# Point defects in crystals that contain niobium, calculated maximum shift of a host atom, outward shift of the neighbours and defect formation energy

Calculations with PBE in GPAW were performed for 18 point defects in crystals that contain niobium, and the resulting maximum shift of a host atom, outward shift of the neighbours and defect formation energy are collected in the table below.

| crystal | crystal structure | defect | max. shift of a host atom (Å) | mean outward shift of neighbours (Å) | defect formation energy (eV) |
|---|---|---|---|---|---|
| Ta2Nb4AsP5 | Cm | Nb-on-Ta antisite (site 2 of 2), cell of 36 atoms | 0.01 | 0.00 | -0.2 |
| TaNbP2 | Imm2 | Nb-on-Ta antisite, −2% biaxial strain in the (001) plane, cell of 36 atoms | 0.00 | 0.00 | -0.2 |
| NbH2 | fluorite | H vacancy, cell of 23 atoms | 0.02 | -0.02 | 0.0 |
| TaNb2C3 | I4/mmm | C vacancy (next to 5 Nb and 1 Ta), cell of 29 atoms | 0.13 | 0.11 | 0.3 |
| TiNbC2 | R-3m | Nb-on-Ti antisite, cell of 28 atoms | 0.02 | 0.02 | 0.5 |
| NbGe3 | Pm-3n | Nb vacancy, cell of 31 atoms | 0.06 | 0.01 | 0.6 |
| Ta3NbC4 | P4/mmm | C vacancy (next to 6 Ta), cell of 31 atoms | 0.04 | 0.04 | 0.7 |
| NbS2 | – | S-on-Nb antisite, sheet, cell of 36 atoms | 0.30 | 0.13 | 1.1 |
| Nb3Ge | Pm-3n | Nb vacancy, cell of 31 atoms | 0.20 | 0.00 | 1.4 |
| NbTl3Se2S2 | Fmm2 | S-on-Tl antisite (6-fold site), cell of 32 atoms | 1.11 | 0.24 | 1.6 |
| Nb3Ga | Pm-3n | Nb vacancy, cell of 31 atoms | 0.20 | 0.01 | 1.8 |
| NbAlFe2 | Heusler | Nb-on-Al antisite, cell of 32 atoms | 0.06 | -0.02 | 1.9 |
| NbSF2 | P4/mmm | S vacancy, cell of 31 atoms | 0.18 | 0.18 | 2.6 |
| NbSiC2 | R3m | Nb vacancy, cell of 27 atoms | 0.11 | 0.10 | 3.3 |
| Nb3Rh | Pm-3n | Rh vacancy, cell of 31 atoms | 0.02 | -0.01 | 4.5 |
| TaNbC2 | P-6m2 | Nb vacancy, cell of 35 atoms | 0.08 | 0.04 | 5.0 |
| HfTaNbC3 | P3m1 | Nb vacancy, cell of 23 atoms | 0.07 | 0.05 | 5.7 |
| TiTaNbC3 | P3m1 | Ti vacancy, cell of 23 atoms | 0.08 | 0.06 | 6.3 |

A larger outward shift of the neighbours tends to go with a larger maximum shift of a host atom in this table. The Nb vacancy in HfTaNbC3 and the Nb vacancy in Nb3Ge run against this tendency. Although the Nb vacancy in HfTaNbC3 has the larger outward shift of the neighbours (0.05 Å, compared with 0.00 Å for the Nb vacancy in Nb3Ge), its maximum shift of a host atom of 0.07 Å is smaller than the 0.20 Å of the Nb vacancy in Nb3Ge.

The energies listed apply to neutral defects, where atoms are exchanged with the pure elements.